A comparison of work function and surface energy across films with (001) faces

This table summarizes calculated values of work function and surface energy for 9 films with (001) faces. Each value comes from PBEsol, as implemented in GPAW.

| crystal | crystal structure | film | work function (eV) | surface energy (J/m²) |
|---|---|---|---|---|
| ReSi(001) | P2_13 | 4.8 Å | 4.89 | 2.21 |
| Ni2Cu3(001) | Immm | 18.6 Å | 4.81 | 2.03 |
| PtGe2(001) | Pnnm | 7.3 Å | 4.66 | 1.22 |
| NbSeBr(001) | F-43m | 15.5 Å | 4.37 | 0.23 |
| W(001) | Pm-3n | 3.1 Å | 4.37 | 3.67 |
| PdSi(001) | Pmmn | 15.0 Å | 4.23 | 1.20 |
| GeSn3(001) | C2/c | 7.9 Å | 4.15 | 0.50 |
| ZrPt(001) | Cmcm | 6.4 Å | 4.06 | 2.14 |
| Zr2HfN3(001) | Immm | 19.3 Å | 2.94 | 2.86 |

For these crystals, the work function and the surface energy appear to vary independently of one another. Of all entries, W(001) shows the highest surface energy and NbSeBr(001) the lowest.